We ran PBEsol calculations in the unnamed plane-wave code for 13 antimony-doped crystals that contain arsenic, and the table gives their gap between filled and empty levels and distance to the site's neighbours.

| crystal | crystal structure | defect | gap between filled and empty levels (eV) | mean distance to neighbours (Å) |
|---|---|---|---|---|
| OsAs2 | Pnnm | Sb-doped, cell of 24 atoms | 0.6 | 2.58 |
| In2CuAsSe2 | I-4m2 | Sb-doped, cell of 30 atoms | 0.0 | 2.65 |
| LaAsO4 | I4_1/a | Sb-doped, cell of 60 atoms | 3.6 | 1.89 |
| In6As5P | P3m1 | Sb-doped, cell of 48 atoms | 0.0 | 2.76 |
| Al2Ga3As5 | R3m | Sb-doped, cell of 40 atoms | 0.7 | 2.58 |
| Mg2Si2AsP3 | C2 | Sb-doped, cell of 32 atoms | 1.0 | 2.64 |
| AlGaAsP | Pm | Sb-doped, cell of 48 atoms | 1.1 | 2.59 |
| Ga5As3P2 | R3m | Sb-doped, cell of 40 atoms | 0.6 | 2.56 |
| CdSnAs2 | I-42d | Sb-doped, cell of 32 atoms | 0.0 | 2.65 |
| GaIn3As4 | R3m | Sb-doped, cell of 32 atoms | 0.0 | 2.70 |
| Ga2AsP | P-4m2 | Sb-doped, cell of 32 atoms | 0.8 | 2.57 |
| HfMoAs4 | Cm | Sb-doped, cell of 36 atoms | 0.1 | 2.89 |
| CdGeAs2 | I-42d | Sb-doped, cell of 40 atoms | 0.0 | 2.65 |

- Of the crystals in the table, 3 contain indium. Their mean gap between filled and empty levels is 0.0 eV, and that of the others is 0.8 eV.
- There is a tendency for the gap between filled and empty levels to be smaller in crystals whose distance to the site's neighbours is larger.
- The tendency does not hold for Sb-doped AlGaAsP and Sb-doped Ga5As3P2. The distance to the site's neighbours of Sb-doped AlGaAsP is larger, at 2.59 Å against 2.56 Å, but its gap between filled and empty levels is larger: 1.1 eV against 0.6 eV.